The Young's modulus, minimum direct gap, mean nearest-neighbour distance and density of crystals that contain bismuth

The table lists the Young's modulus, minimum direct gap, mean nearest-neighbour distance and density of 6 crystals that contain bismuth. The values were calculated with PBE+D3(BJ) in Quantum ESPRESSO.

```
crystal    structure  Young's modulus (GPa)  minimum direct gap (eV)  mean nearest-neighbour distance (Å)  density (g/cm³)
Bi2Te2ICl       P3m1                     32                    1.034                               3.0537             6.65
BiBrO         P4/nmm                     62                    2.375                               2.6189             8.08
BiIO          P4/nmm                     54                    1.850                               2.6947             7.98
BiClO         P4/nmm                     78                    2.957                               2.5745             7.74
BiTeF         P6_3mc                     25                    1.420                               2.7047             7.38
BiSbI3Cl3         P3                     14                    2.205                               2.8358             4.71
```

Crystals with a higher Young's modulus mostly have a smaller mean nearest-neighbour distance. Bi2Te2ICl goes against this tendency when set beside BiTeF. Its Young's modulus is higher (32 GPa against 25 GPa). Its mean nearest-neighbour distance is larger (3.0537 Å against 2.7047 Å). Going down the group gives the series BiClO 78 GPa, BiBrO 62 GPa, BiIO 54 GPa. The Young's modulus drops at every step.